The table below lists the outward shift of the neighbours, maximum shift of a host atom, defect formation energy and density of states near the Fermi level of 10 point defects in crystals that contain carbon, calculated with LDA in the unnamed plane-wave code.

| crystal | crystal structure | defect | mean outward shift of neighbours (Å) | max. shift of a host atom (Å) | defect formation energy (eV) | DOS within 0.4 eV of the Fermi level (states/eV per atom) |
|---|---|---|---|---|---|---|
| Nb4P3C | P3m1 | Nb vacancy (site 7 of 8), cell of 47 atoms | -0.23 | 0.27 | 1.8 | 0.42 |
| Si3Ge3Sn2C2 | R3m | Sn-on-Ge antisite (next to 3 Si), cell of 30 atoms | 0.15 | 0.15 | 0.8 | 0.18 |
| Si2Pb3C | I-4m2 | Pb vacancy (next to 4 Si), cell of 29 atoms | -1.09 | 1.15 | -0.2 | 0.27 |
| Hf5NbC6 | P-3m1 | Hf vacancy (site 3 of 3), cell of 47 atoms | 0.07 | 0.07 | 8.7 | 0.23 |
| TaNbC2 | P-6m2 | C vacancy (next to 2 Nb and 3 Ta), cell of 47 atoms | -0.02 | 0.11 | 1.3 | 0.37 |
| Nb2CN | R-3m | N vacancy, cell of 27 atoms | 0.03 | 0.07 | 1.8 | 0.34 |
| Ta2Nb4C3 | Cm | Nb vacancy (site 4 of 4), cell of 26 atoms | 0.09 | 0.09 | 5.1 | 0.49 |
| Si4Ge3C | P-43m | Ge-on-C antisite, cell of 32 atoms | 0.40 | 0.40 | -1.6 | 0.07 |
| TaC | WC type | C vacancy, cell of 35 atoms | 0.06 | 0.07 | 0.4 | 0.67 |
| TiTaNbC3 | Cm | Nb vacancy, +0.75% biaxial strain in the (10-10) plane, cell of 23 atoms | 0.04 | 0.06 | 6.1 | 0.25 |

The Pb vacancy in Si2Pb3C came out with the largest maximum shift of a host atom, 1.15 Å. At the other end, the Nb vacancy in TiTaNbC3 gave 0.06 Å. In most cases, the crystals with the larger maximum shift of a host atom showed the lower defect formation energy. The Nb vacancy in Nb4P3C and the C vacancy in TaC went against this trend. The Nb vacancy in Nb4P3C had the larger maximum shift of a host atom of the two (0.27 Å against 0.07 Å), yet its defect formation energy was higher: 1.8 eV against 0.4 eV. A mean maximum shift of a host atom of 0.57 Å was found for the 3 crystals that contain silicon, compared with 0.11 Å for the remainder.